## Volumes per atom of crystals that contain bromine

Here are 10 crystals that contain bromine. We calculated their volumes per atom with SevenNet-0+D3(BJ), using SevenNet. The mean atomic mass isn't a calculated result. It follows straight from the formula.

```
crystal,mean atomic mass (u),volume per atom (Å³)
CsBrF6 (R-3),40.9,17.75
LiBr (CsCl type),43.4,20.21
CuBr (zinc blende),71.7,22.14
GaSBr (Pmmn),60.6,23.47
LiBr (zinc blende),43.4,24.32
LiBr (wurtzite),43.4,24.36
CuTeBr (Fddd),90.4,25.12
AuBr (P4_2/ncm),138.4,27.25
CdGeBr6 (R3),83.1,30.67
BiBr3 (P2_1/c),112.2,34.69
```

For the volume per atom, the two ends are BiBr3 at 34.69 Å³ and CsBrF6 at 17.75 Å³. Put the mean atomic mass next to the volume per atom. Mostly, when one goes up, so does the other. But look at CuBr and LiBr (wurtzite). CuBr has the higher mean atomic mass, 71.7 u against 43.4 u. Yet its volume per atom is smaller: 22.14 Å³ against 24.36 Å³.